The table holds 10 films with (11-20) faces that contain sulfur. It lists their minimum direct gap and electron affinity. PySCF was used to compute these with PBE. All structures had been relaxed with PBEsol before this step.

| crystal | crystal structure | film | minimum direct gap (eV) | electron affinity (eV) |
|---|---|---|---|---|
| Cd2SeS(11-20) | – | 8 Å, Se at the surface | 1.9 | 3.94 |
| CdS(11-20) | – | 8 Å, S at the surface | 2.0 | 4.06 |
| Pb2TeS(11-20) | R-3m | 4.4 Å | 1.6 | 3.31 |
| Sn2TeS(11-20) | R-3m | 8.5 Å | 0.7 | 3.83 |
| TlBiS2(11-20) | R-3m | 4.1 Å | 2.1 | 3.08 |
| CdHgS2(11-20) | R3m | 4.1 Å | 1.7 | 4.05 |
| Cd2TeS(11-20) | P3m1 | 4.3 Å | 2.4 | 3.33 |
| CdHgSeS(11-20) | – | 8 Å, Se at the surface | 1.5 | 4.17 |
| SnPbTeS(11-20) | R3m | 6.5 Å | 0.5 | 3.82 |
| CdHgTeS(11-20) | – | 8 Å, Te at the surface | 1.6 | 3.73 |

The electron affinity ranges from 3.08 eV to 4.17 eV. The low end is TlBiS2(11-20). The high end is CdHgSeS(11-20). The electron affinity does not follow the minimum direct gap in any clear way here. The mean electron affinity is 3.88 eV for the 6 crystals that contain cadmium. It is 3.51 eV for the others.